### Longitudinal speed of sound, elastic constant C12 and elastic constant C11, crystals that contain phosphorus

Calculated longitudinal speed of sound, elastic constant C12 and elastic constant C11 of 7 crystals that contain phosphorus. Method PBEsol+D3(BJ), program SIESTA 5.4.2.

| crystal | structure | longitudinal speed of sound (km/s) | C12 (GPa) | C11 (GPa) |
|---|---|---|---|---|
| Al3P2N | P3m1 | 8.062 | 65 | 168.5 |
| AlGaPN | R3m | 6.952 | 60 | 191.7 |
| AlInP2 | P3m1 | 5.825 | 57 | 130.6 |
| In3BP4 | P-43m | 5.426 | 67 | 121.7 |
| Ga2AsP | P-4m2 | 5.415 | 28 | 150.0 |
| Ga3As2P | P3m1 | 5.260 | 46 | 146.8 |
| GaIn3P4 | P-43m | 5.078 | 58 | 104.8 |

Where longitudinal speed of sound is higher, elastic constant C11 is mostly higher as well. Against the trend, AlInP2 has a higher longitudinal speed of sound than Ga2AsP, 5.825 km/s against 5.415 km/s, while its elastic constant C11 of 130.6 GPa is lower than the 150.0 GPa of Ga2AsP. For the 3 crystals that contain aluminium, the mean longitudinal speed of sound is 6.946 km/s, compared with 5.295 km/s for the rest.